**Computed lattice parameter a, density and band gap of selected crystals of space group P4_2/nmc**

The table below lists the lattice parameter a, density and band gap of 9 crystals of space group P4_2/nmc. All values were calculated with PBE+D3(BJ) in VASP.

```
crystal,a (Å),density (g/cm³),band gap (eV)
SiS2,3.3499,2.5,1.54
ZnCl2,3.6781,3.1,3.80
SnS2,3.7674,4.0,0.91
MnCl2,3.8677,2.7,1.80
PbS2,4.0526,5.8,0.00
ZrS2,4.3739,4.3,0.79
HgI2,4.4196,6.3,1.06
CdCl2,4.4290,4.0,2.65
ZrSe2,4.6035,5.9,0.44
```

Looking down the table, one sees that the lattice parameter a mostly follows the density: crystals with a higher density usually have a larger lattice parameter a. The trend does not hold for PbS2 and CdCl2. Although PbS2 has the higher density of the two (5.8 g/cm³ against 4.0 g/cm³), its lattice parameter a is smaller than that of CdCl2 (4.0526 Å against 4.4290 Å). The density ranges from 2.5 g/cm³ for SiS2 to 6.3 g/cm³ for HgI2. The mean density is 3.3 g/cm³ for the 3 crystals that contain chlorine and 4.8 g/cm³ for all other entries.